For 9 crystals that contain gallium, the effective hole mass and mean nearest-neighbour distance given below were computed with VASP 6.6.1 at the PBEsol level. The mean atomic mass listed in the table is derived from the composition rather than from the calculations.

\begin{tabular}{lrrrr}
\hline
crystal & structure & hole mass (mₑ) & mean atomic mass (u) & mean nearest-neighbour distance (Å) \\
\hline
ScGa2B3N6 & Cm & 1.6 & 25.07 & 1.665 \\
V3Ga3N8 & Pm & 1.4 & 33.86 & 1.821 \\
Sc3Ga2N5 & R-3m & 0.6 & 34.43 & 2.180 \\
ScGa2InO6 & R3 & 2.1 & 39.52 & 1.970 \\
Al5GaAs5P & Cm & 0.2 & 50.85 & 2.428 \\
AlGa3In2P6 & Cm & 0.3 & 54.30 & 2.385 \\
Zn2GaAgS4 & Ama2 & 0.3 & 54.57 & 2.307 \\
Al3Ga3Sb2As2P2 & Pc & 0.2 & 62.12 & 2.439 \\
AlGa2SbAs2 & C2 & 0.1 & 73.01 & 2.490 \\
\hline
\end{tabular}

Of all entries, ScGa2InO6 shows the largest effective hole mass, 2.1 mₑ, whereas the effective hole mass of AlGa2SbAs2, 0.1 mₑ, is the smallest. In general, the effective hole mass is smaller where the mean nearest-neighbour distance is larger, although the relation is not strict. One departure from the trend concerns ScGa2InO6 and ScGa2B3N6: the mean nearest-neighbour distance of ScGa2InO6 is larger (1.970 Å versus 1.665 Å), yet its effective hole mass (2.1 mₑ) is larger than that of ScGa2B3N6 (1.6 mₑ). It should be borne in mind that such calculations do not indicate whether every crystal listed can be made. Some are known only on paper.